## Results for crystals of space group Pmn2_1: bulk modulus, Debye temperature and shear modulus

The following table gives 16 crystals of space group Pmn2_1 together with their bulk modulus, Debye temperature and shear modulus, as obtained from SevenNet-0 calculations run in SevenNet.

| crystal | bulk modulus (GPa) | elastic Debye temperature (K) | shear modulus (GPa) |
|---|---|---|---|
| Cs3KP2O6F2 | 21 | 197 | 9.6 |
| In2SeS | 24 | 158 | 10.6 |
| CoAg2GeSe4 | 40 | 163 | 11.2 |
| Al2SeS | 18 | 229 | 11.2 |
| Mg2TeSe | 38 | 212 | 13.6 |
| ZnCd2TeSeS | 44 | 180 | 13.9 |
| PbSO4 | 38 | 236 | 16.9 |
| Ti2Pt2SiGe | 156 | 190 | 20.5 |
| Ti2Pd2SiGe | 149 | 284 | 32.4 |
| HfNiSi2 | 153 | 311 | 43.2 |
| NbNF | 129 | 417 | 45.8 |
| CoIrSi2 | 172 | 327 | 51.5 |
| TaIrO4 | 206 | 336 | 53.2 |
| NiRuSi2 | 165 | 396 | 53.3 |
| NbHN | 177 | 471 | 55.6 |
| LiYTi2O6 | 127 | 544 | 57.1 |

Of all the crystals in the table, LiYTi2O6 has the highest Debye temperature, at 544 K, and In2SeS the lowest Debye temperature, at 158 K. If you sort the table by Debye temperature, you will find that a higher Debye temperature generally means a higher shear modulus. Look at Al2SeS and Ti2Pt2SiGe to see that the rule is not strict: Al2SeS has a higher Debye temperature (229 K against 190 K), but a lower shear modulus (11.2 GPa against 20.5 GPa). We see a further exception when Cs3KP2O6F2 is compared with CoAg2GeSe4. Here Cs3KP2O6F2 has the higher Debye temperature, 197 K against 163 K for CoAg2GeSe4. Its shear modulus, however, is lower: 9.6 GPa for Cs3KP2O6F2 and 11.2 GPa for CoAg2GeSe4. It helps to split the table in two. Of the crystals, 5 contain selenium, and their mean Debye temperature is 188 K, whereas the other crystals have a mean of 337 K.

A word of caution: calculations like these say nothing about whether every crystal here can be made, and some of them are known only on paper.